The following table summarises the band gap and lattice parameter a of 11 crystals of space group P-43m, each calculated with r2SCAN+D3(BJ) as implemented in VASP.

```
crystal   band gap (eV)  a (Å)
KSrIn3P4          0.627   6.44
LiAuSb            0.000   6.38
ZrI4              2.821   6.20
PbI4              0.000   6.08
Al3InAs4          1.903   5.75
SnBr4             2.397   5.67
PbBr4             0.790   5.65
GeBr4             2.707   5.63
SiBr4             4.012   5.61
Ge5C3             0.000   4.86
Si4GeC3           0.000   4.65
```

Among the crystals in the table, KSrIn3P4 has the largest lattice parameter a (6.44 Å) and Si4GeC3 has the smallest lattice parameter a (4.65 Å). Knowing the band gap of a crystal in this set tells one little about its lattice parameter a. The lattice parameter a goes up at some steps and down at others in the series SiBr4 5.61 Å, GeBr4 5.63 Å, SnBr4 5.67 Å, PbBr4 5.65 Å, in which one element moves down its group while the rest stays the same.